# Elastic constant C44, elastic constant C11 and minimum direct gap across crystals that contain nitrogen

This table covers 15 crystals that contain nitrogen. It shows elastic constant C44, elastic constant C11 and minimum direct gap. These were computed with PBEsol, using SIESTA 5.4.2.

| crystal | C44 (GPa) | C11 (GPa) | minimum direct gap (eV) |
|---|---|---|---|
| Sc3InN4 (P4/mmm) | 143 | 406 | 0.2 |
| Sc3InN4 (Pm-3m) | 154 | 379 | 0.6 |
| Hf2SN2 (P6_3/mmc) | 84 | 301 | 1.9 |
| B2PN (P-4m2) | 248 | 509 | 0.3 |
| ScAlN2 (P4/mmm) | 205 | 489 | 0.6 |
| SrCaNCl (R3m) | 33 | 117 | 2.1 |
| AlN (rock salt) | 312 | 458 | 5.7 |
| Li4IN (R-3m) | 26 | 74 | 1.9 |
| AlN (zinc blende) | 178 | 283 | 4.2 |
| Li4BrN (R-3m) | 29 | 86 | 1.8 |
| ZnWN2 (P6_3/mmc) | 104 | 601 | 1.7 |
| GaN (rock salt) | 223 | 367 | 2.6 |
| YAlN2 (P4/mmm) | 149 | 383 | 0.4 |
| GaN (wurtzite) | 90 | 333 | 1.9 |
| YAlN2 (R-3m) | 114 | 357 | 2.0 |

The highest elastic constant C44 in the table belongs to AlN (rock salt). The lowest belongs to Li4IN. Elastic constant C44 and elastic constant C11 tend to go together. Where the elastic constant C44 is higher, the elastic constant C11 is usually higher too. The tendency does not hold for GaN (rock salt) and ZnWN2. The elastic constant C44 is 223 GPa for GaN (rock salt) and 104 GPa for ZnWN2. The elastic constant C11 is 367 GPa for GaN (rock salt) and 601 GPa for ZnWN2, so lower for GaN (rock salt). For the 5 crystals that contain aluminium, the mean elastic constant C44 comes to 192 GPa. For all other crystals, it comes to 113 GPa.